Calculated maximum zone-centre phonon frequency without LO shift and volume per atom of crystals of space group F222 that contain silicon

What follows is a set of 13 crystals of space group F222 that contain silicon, with the maximum zone-centre phonon frequency without LO shift and volume per atom of each worked out by calculation with PET-OMat-S in UPET 0.3.1.

| crystal | max. phonon at Γ, no LO shift (cm⁻¹) | volume per atom (Å³) |
|---|---|---|
| ZrNiSi2Ge2 | 305 | 15.8 |
| Ga2Si3Ge | 312 | 17.3 |
| HfTiSi4 | 384 | 15.3 |
| HfNbSi4 | 386 | 15.4 |
| HfTaSi4 | 390 | 15.4 |
| ZrNbSi4 | 392 | 15.7 |
| VMoSi2Ge2 | 393 | 14.2 |
| TiWSi2Ge2 | 394 | 14.7 |
| ScNbSi4 | 402 | 15.5 |
| TiNbSi4 | 415 | 14.5 |
| NiWSi4 | 416 | 13.4 |
| TiNiSi4 | 438 | 13.3 |
| TiWSi4 | 445 | 13.9 |

Where the maximum zone-centre phonon frequency without LO shift is higher, the volume per atom is usually smaller. The comparison of ZrNbSi4 with HfTiSi4 goes against the trend. With 392 cm⁻¹ to 384 cm⁻¹, ZrNbSi4 has the higher maximum zone-centre phonon frequency without LO shift, but with 15.7 Å³ to 15.3 Å³, its volume per atom is the larger of the two. For volume per atom, Ga2Si3Ge sits at the upper end of the table with 17.3 Å³ and TiNiSi4 at the lower end with 13.3 Å³.